### How crystals that contain arsenic compare in density of states near the Fermi level and mean nearest-neighbour distance

What follows are the calculated density of states near the Fermi level and mean nearest-neighbour distance of 17 crystals that contain arsenic. The method was PBEsol, and the program was VASP. The calculations did not produce the mean atomic mass. It follows from the formula of each crystal.

| crystal | structure | DOS within 0.2 eV of the Fermi level (states/eV per atom) | mean nearest-neighbour distance (Å) | mean atomic mass (u) |
|---|---|---|---|---|
| Al4As3N | Pmm2 | 0.046 | 2.1850 | 43 |
| GaInAsN | Cm | 0.091 | 2.1387 | 68 |
| CaCuAs | P6_3/mmc | 0.142 | 2.6226 | 60 |
| Al2GaAsN2 | I-4m2 | 0.153 | 2.0304 | 38 |
| Y2GaBAs4 | Pm | 0.172 | 2.3683 | 70 |
| VPb2AsO6 | Pmm2 | 0.200 | 1.9392 | 64 |
| BaTaAsO2 | P4/mmm | 0.218 | 2.3495 | 85 |
| YCuAs2 | P4/nmm | 0.248 | 2.6498 | 76 |
| Hg2AsI | P3m1 | 0.307 | 2.7910 | 151 |
| CaHg2As2 | I4/mmm | 0.406 | 2.7173 | 118 |
| LaNi2As2 | I4/mmm | 0.413 | 2.5199 | 81 |
| TaAs2 | I4/mmm | 0.438 | 2.7597 | 110 |
| Nb2AsNO | P2/m | 0.537 | 2.1816 | 58 |
| AlAg2Pt2As | P4mm | 0.546 | 2.5495 | 118 |
| CsLa2AsC | P4mm | 0.573 | 2.8327 | 100 |
| VFeAs2 | Pmn2_1 | 0.797 | 2.3854 | 64 |
| Mn2AsP | P-6m2 | 0.813 | 2.3609 | 54 |

Of all the crystals here, CsLa2AsC has the largest mean nearest-neighbour distance, at 2.8327 Å. VPb2AsO6 has the smallest, at 1.9392 Å. Crystals with a higher mean atomic mass tend to have a larger mean nearest-neighbour distance as well. Compare BaTaAsO2 with CaCuAs. The mean atomic mass is 85 u for BaTaAsO2 and 60 u for CaCuAs. The mean nearest-neighbour distance is 2.3495 Å for BaTaAsO2 and 2.6226 Å for CaCuAs. So BaTaAsO2 has the higher mean atomic mass but the smaller mean nearest-neighbour distance. GaInAsN and Mn2AsP also go against the trend. GaInAsN has the higher mean atomic mass, at 68 u against 54 u. Yet its mean nearest-neighbour distance of 2.1387 Å is smaller than the 2.3609 Å of Mn2AsP.